This table holds calculated values of the defect formation energy, maximum shift of a host atom and gap between filled and empty levels for 7 point defects in crystals that contain oxygen, obtained with PBEsol in VASP 6.6.1.

```
crystal     crystal structure                                                                               defect  defect formation energy (eV)  max. shift of a host atom (Å)  gap between filled and empty levels (eV)
Sr2TaAlO6               Fm-3m                                                  Sr-on-Al antisite, cell of 40 atoms                          7.51                           0.81                                       0.0
NbAlO4               P2_12_12                                  O vacancy (next to 1 Al and 2 Nb), cell of 23 atoms                          6.34                           0.36                                       0.1
HfSnO4                   Cmmm                                                  Sn-on-Hf antisite, cell of 24 atoms                          5.58                           0.01                                       2.2
InGaZnO4                  R3m                                  O vacancy (next to 1 Ga and 3 Zn), cell of 27 atoms                          4.35                           0.20                                       0.6
WMoO6                    P4mm  O vacancy (next to 1 Mo), −1.6% biaxial strain in the (001) plane, cell of 31 atoms                          2.91                           0.52                                       0.0
BaLi2Ta2O7             I4/mmm                                                    Ta interstitial, cell of 25 atoms                          2.33                           2.52                                       0.0
InCuO2                   R-3m                                                     O interstitial, cell of 29 atoms                         −0.41                           0.26                                       0.2
```

The Ta interstitial in BaLi2Ta2O7 has the largest maximum shift of a host atom in the table, 2.52 Å, and the Sn-on-Hf antisite in HfSnO4 has the smallest, 0.01 Å. The maximum shift of a host atom and the gap between filled and empty levels largely run against each other: a larger maximum shift of a host atom usually comes with a smaller gap between filled and empty levels.

All defects here carry no charge. Their energies assume exchange of atoms with the pure elements.